## Calculated mean nearest-neighbour distance and density for crystals that contain lead

For 10 crystals that contain lead, the mean nearest-neighbour distance and density were calculated with PET-OMat-S using UPET. The results are collected in the following table. Mean atomic masses are also listed. They follow from the formula of each crystal rather than from the calculations.

| crystal | structure | mean nearest-neighbour distance (Å) | mean atomic mass (u) | density (g/cm³) |
|---|---|---|---|---|
| Cs2SnPbI5Cl | Pmmm | 3.3347 | 126.17 | 4.261 |
| HgPb3Te4 | R-3m | 3.2162 | 166.57 | 8.176 |
| Cs2Pb2Br3Cl3 | P-4m2 | 3.1542 | 102.63 | 4.196 |
| PtPb | NiAs type | 2.8294 | 201.14 | 14.368 |
| GeSn2Pb | Pm | 2.7678 | 129.31 | 6.143 |
| MnNiRhPb | F-43m | 2.7303 | 105.94 | 11.227 |
| GePb3C2 | I-4m2 | 2.4331 | 119.71 | 8.409 |
| CaNb2PbO6 | P4/mmm | 2.1952 | 52.91 | 6.469 |
| HfTiPb2O6 | P4/mmm | 2.1614 | 73.68 | 9.086 |
| MgGePb2N4 | C2 | 2.0452 | 70.92 | 7.466 |

Among the entries, Cs2SnPbI5Cl has the largest mean nearest-neighbour distance, at 3.3347 Å, and MgGePb2N4 has the smallest mean nearest-neighbour distance, at 2.0452 Å. The data suggest that mean nearest-neighbour distance and mean atomic mass are linked, in the sense that a higher mean atomic mass is mostly found together with a larger mean nearest-neighbour distance. Against this tendency, Cs2SnPbI5Cl has a larger mean nearest-neighbour distance than PtPb (3.3347 Å and 2.8294 Å) but a lower mean atomic mass (126.17 u and 201.14 u).